### Table of minimum direct gap and ionisation energy for films that contain sulfur

The table below lists the minimum direct gap and ionisation energy of 6 films that contain sulfur, all calculated with WC in SIESTA 5.4.2. These calculations start from structures that had already been relaxed with r2SCAN.

```
crystal          crystal structure    film  minimum direct gap (eV)  ionisation energy (eV)
ZnIn4P4S(11-20)                R3m   8.2 Å                    1.403                    5.25
Cd6TeS5(100)                    C2  18.9 Å                    1.203                    5.56
BaS(11-20)               NiAs type  10.9 Å                    1.642                    3.58
MgCd2S3(100)                Pmn2_1   6.1 Å                    2.374                    6.01
TaAgS3(110)                   Cmcm   6.5 Å                    0.559                    5.48
Mg2SnS3(10-10)               P-3m1  13.1 Å                    1.188                    4.17
```

Of all the crystals in the table, MgCd2S3(100) has the highest ionisation energy at 6.01 eV, while BaS(11-20) has the lowest at 3.58 eV. No clear trend links the ionisation energy to the minimum direct gap in the data shown here.